**Calculated mean nearest-neighbour distance and density of crystals that contain bismuth**

For 17 crystals that contain bismuth, we report the mean nearest-neighbour distance and density as obtained from calculations with PBE, run in VASP 6.6.1. The mean atomic mass in the table is not a result of the calculations but follows directly from the chemical formula.

```
crystal,structure,mean nearest-neighbour distance (Å),density (g/cm³),mean atomic mass (u)
Rb2PdBiAs,Amm2,2.977,5.188,112
Li2BiAsO6,R3,1.944,5.669,39
Hf6AgBi2,P-62m,2.902,13.074,177
Sr2AlCdBi4,I-4m2,3.242,7.556,144
B2BiAs,P-4m2,2.193,7.376,76
Al4Bi2AsP,Pm,2.516,4.811,79
NaBiTe2,P4/mmm,3.123,6.242,122
In2Au2Bi,P3m1,2.885,10.757,167
Pd3Bi2S2,C2/m,2.489,8.717,114
AlRuBi2O6,P4/mmm,2.075,9.018,64
Rb2Al2Bi2O7,P-3m1,2.031,4.922,58
Ga4Bi3As,Amm2,2.651,6.571,123
Al4BiSbAs2,R3m,2.554,4.448,74
BaMgBi2Sb2,Cm,3.111,6.671,137
NdBi2BrO4,P4/mmm,2.450,7.915,88
BaAu4Bi2,R-3m,2.975,11.345,192
TaBiSb2O10,Pm,1.979,6.288,57
```

A larger mean nearest-neighbour distance mostly goes together with a higher mean atomic mass in this set, with some exceptions. One departure from this trend is NaBiTe2: its mean nearest-neighbour distance of 3.123 Å is larger than that of Hf6AgBi2 (2.902 Å), yet its mean atomic mass, 122 u, is lower than the 177 u of Hf6AgBi2. With mean nearest-neighbour distances of 2.977 Å and 2.975 Å, Rb2PdBiAs and BaAu4Bi2 are almost alike in this respect, yet their mean atomic masses differ clearly, at 112 u and 192 u. The mean nearest-neighbour distance is largest for Sr2AlCdBi4, with 3.242 Å, and smallest for Li2BiAsO6, with 1.944 Å.